### Results for crystals that contain cadmium: minimum direct gaps

We calculate the minimum direct gaps of 14 crystals that contain cadmium with revTPSS, using VASP, and collect the results in the table below. We take the crystal structures as relaxed with r2SCAN and do not relax them again. The formula fixes the mean atomic mass, so this column is not a calculated result.

```json
[
  {"crystal": "Cd2SiH2O5", "structure": "Imm2", "mean atomic mass (u)": 33, "minimum direct gap (eV)": 2.6},
  {"crystal": "MgCdSeS", "structure": "Pmm2", "mean atomic mass (u)": 62, "minimum direct gap (eV)": 1.8},
  {"crystal": "Mg5CdO6", "structure": "P4/mmm", "mean atomic mass (u)": 27, "minimum direct gap (eV)": 3.0},
  {"crystal": "Al3GaCd2S8", "structure": "C2", "mean atomic mass (u)": 45, "minimum direct gap (eV)": 2.8},
  {"crystal": "Mg2Cd3Te5", "structure": "R3m", "mean atomic mass (u)": 102, "minimum direct gap (eV)": 1.4},
  {"crystal": "MgCdC2S6", "structure": "R-3", "mean atomic mass (u)": 35, "minimum direct gap (eV)": 1.5},
  {"crystal": "Cd5Se2S3", "structure": "I-4m2", "mean atomic mass (u)": 82, "minimum direct gap (eV)": 1.0},
  {"crystal": "BaCd2As2", "structure": "P-3m1", "mean atomic mass (u)": 102, "minimum direct gap (eV)": 0.3},
  {"crystal": "CdCO3", "structure": "R-3c", "mean atomic mass (u)": 34, "minimum direct gap (eV)": 3.8},
  {"crystal": "MgZn3Cd4O8", "structure": "Pm", "mean atomic mass (u)": 50, "minimum direct gap (eV)": 0.2},
  {"crystal": "Cd5Te4Se", "structure": "R3m", "mean atomic mass (u)": 115, "minimum direct gap (eV)": 0.6},
  {"crystal": "CdPbTeSe", "structure": "R3m", "mean atomic mass (u)": 132, "minimum direct gap (eV)": 1.3},
  {"crystal": "Cd2HgTe3", "structure": "Imm2", "mean atomic mass (u)": 135, "minimum direct gap (eV)": 0.4},
  {"crystal": "Zn2CdTe2Se", "structure": "Cm", "mean atomic mass (u)": 96, "minimum direct gap (eV)": 0.9}
]
```

Sorting by minimum direct gap, we find that the mean atomic mass mostly falls as the minimum direct gap rises. A comparison of CdPbTeSe and MgZn3Cd4O8 runs against this tendency. CdPbTeSe has the larger minimum direct gap of the two (1.3 eV against 0.2 eV), while its mean atomic mass (132 u) is higher than that of MgZn3Cd4O8 (50 u). Averaging over the 4 crystals that contain oxygen, we obtain a minimum direct gap of 2.4 eV. The remaining crystals average 1.2 eV.

Whether each crystal can be made lies outside what these calculations show, and some exist only on paper.